# Computed minimum direct gaps of crystals that contain nitrogen

For 7 crystals that contain nitrogen, the table gives the minimum direct gaps. The values come from calculations with PBE0, carried out in VASP. The calculations start from structures relaxed with another method, r2SCAN. No calculation enters the mean atomic mass. It is derived from the formula of each crystal.

| crystal | structure | minimum direct gap (eV) | mean atomic mass (u) |
|---|---|---|---|
| In5As4N | I-4m2 | 0.5 | 88.8 |
| YSc2GaN4 | Cmmm | 2.3 | 38.1 |
| YN | rock salt | 2.3 | 51.5 |
| Na3V6N11 | P4bm | 2.8 | 26.4 |
| GaB2PN2 | P3m1 | 3.0 | 25.1 |
| GaAlN2 | Pca2_1 | 5.1 | 31.2 |
| MnSiN2 | Pna2_1 | 5.1 | 27.8 |

The minimum direct gap mostly falls as the mean atomic mass rises. The tendency does not hold for GaAlN2 and Na3V6N11. Although the mean atomic mass is higher for GaAlN2, at 31.2 u compared with 26.4 u, its minimum direct gap of 5.1 eV is larger than the 2.8 eV of Na3V6N11.